Below are 9 crystals of four elements. For each, the table gives Debye temperature and elastic constant C44, calculated with PET-OMAD-S in UPET 0.3.1.

```
crystal      structure  elastic Debye temperature (K)  C44 (GPa)
GaCd2AgSe4       I-42m                         196.26       23.9
Al3Ga3Sb5As       P3m1                         262.13       24.8
BaAlSiH           P3m1                         367.50       41.2
Al3In3P2N4        P3m1                         399.98       38.3
LuZnAlC2         P-4m2                         442.24       41.6
Be2GeSnP4          I-4                         456.04       62.6
ZrHf2MoN4         P3m1                         505.61      127.7
TiMoCN          P4/mmm                         675.22      115.5
TaV5CN5           P3m1                         690.17      182.9
```

Crystals with a higher elastic constant C44 mostly have a higher Debye temperature as well. The trend is not strict. One exception is BaAlSiH compared with Al3In3P2N4. The elastic constant C44 of BaAlSiH is higher (41.2 GPa against 38.3 GPa). Its Debye temperature, 367.50 K, is still lower than the 399.98 K of Al3In3P2N4. Group the crystals by whether they contain nitrogen. There are 4 that do, with a mean elastic constant C44 of 116.1 GPa. The others have a mean of 38.8 GPa. Compare the two ends. TaV5CN5 shows the highest elastic constant C44, 182.9 GPa. GaCd2AgSe4 shows the lowest elastic constant C44, 23.9 GPa.